Calculated density and volume per atom for crystals that contain nitrogen

We calculated the density and volume per atom of 13 crystals that contain nitrogen with LDA, using VASP 6.6.1, and list them in the table. The mean atomic mass in the table is not a result of the calculations but follows directly from the formula.

```
crystal	mean atomic mass (u)	density (g/cm³)	volume per atom (Å³)
BN (P6_3mc)	12	3.6	5.75
BN (rock salt)	12	4.0	5.18
Si3N4 (I-43d)	20	3.5	9.43
ScAl3N4 (P1)	23	3.4	10.96
TiNCl (Pmmn)	32	3.4	15.73
Ge3N4 (P6_3/m)	39	5.4	12.14
GaN (P6_3mc)	42	6.3	11.10
ZnSnN2 (P-4m2)	53	6.8	13.02
HfN (CsCl type)	96	15.2	10.52
Ta2CN (P4/mmm)	97	15.3	10.55
ReSbN (P4/nmm)	107	11.1	16.01
Hf2N (P-6m2)	124	13.7	15.01
Ta3N (P-3m1)	139	16.2	14.27
```

The volume per atom and the mean atomic mass largely go together: a larger volume per atom usually comes with a higher mean atomic mass. One exception is TiNCl, which has a larger volume per atom than Ta2CN (15.73 Å³ against 10.55 Å³) but a lower mean atomic mass (32 u against 97 u). Of the crystals in the table, ReSbN has the largest volume per atom, at 16.01 Å³, while BN (rock salt) has the smallest, at 5.18 Å³.

Volumes from LDA tend to be slightly smaller than measured ones, which makes the densities come out slightly too high.